The values of maximum atomic spin moment and maximum gap near the Fermi level shown here for 10 point defects in crystals that contain indium come from r2SCAN calculations carried out in VASP.

| crystal | crystal structure | defect | max. spin moment of an atom (μB) | max. gap near the Fermi level (eV) |
|---|---|---|---|---|
| Ga3InCu4O8 | P2/m | 12.5% Pd | 0.47 | 0.274 |
| CuInS2 | I-42d | Ta-doped, cell of 32 atoms | 1.13 | 0.412 |
| YSc2In2N5 | Imm2 | C-doped, cell of 30 atoms | 0.33 | 0.524 |
| YSc2InN4 | I4/mmm | Y vacancy, cell of 31 atoms | 0.33 | 0.657 |
| YInN2 | Cmmm | 6.25% C | 0.27 | 0.805 |
| Li2In2SeS3 | C2 | 8.33% P | 0.36 | 1.147 |
| Al2Ga3InN6 | Cm | Ga vacancy (site 3 of 3), cell of 35 atoms | 0.50 | 1.177 |
| InGaZnO4 | R3m | V-doped, cell of 28 atoms | 1.88 | 1.405 |
| Al5InN6 | Cm | C-doped, cell of 36 atoms | 0.32 | 2.175 |
| In2O3 | R-3c | 25% Li | 0.36 | 2.450 |

Of all the entries, V-doped InGaZnO4 comes out with the largest maximum atomic spin moment (1.88 μB) and YInN2 with 6.25% C with the smallest maximum atomic spin moment (0.27 μB). Set against each other, the maximum gap near the Fermi level and the maximum atomic spin moment of these crystals show no clear connection. Taking only the 3 crystals that contain gallium, the mean maximum atomic spin moment is 0.95 μB. For the others it is 0.44 μB.